The table below covers 10 crystals of three elements. The band gaps in it were calculated with rev-vdW-DF2, using VASP. The structures weren't relaxed again. They had been relaxed with r2SCAN before. You get the mean atomic mass straight from the formula, so it isn't a calculated result.

```
crystal   structure  band gap (eV)  mean atomic mass (u)
Si9Ge2Sn         Cm           0.33                    43
InPO4        P3_121           3.16                    35
Ga2CoNi      P4/mmm           0.00                    64
HfSi3O8        Immm           3.64                    33
CrMoP2        P-6m2           0.00                    52
ZrGeO4       Pmn2_1           2.08                    38
Zr4Se5S3         P1           0.46                    71
Cd2AsCl       P-6m2           0.00                    84
SnSiO4         Cmmm           2.25                    35
ZrNbN2         Pmmn           0.00                    53
```

Take the 4 crystals that contain oxygen. Their mean band gap is 2.78 eV. For the remaining crystals it's 0.13 eV. A crystal with a larger band gap here usually has a lower mean atomic mass, though it isn't a strict rule. Against the trend, Zr4Se5S3 has a larger band gap than CrMoP2, 0.46 eV against 0.00 eV, and a mean atomic mass that is higher, 71 u against 52 u.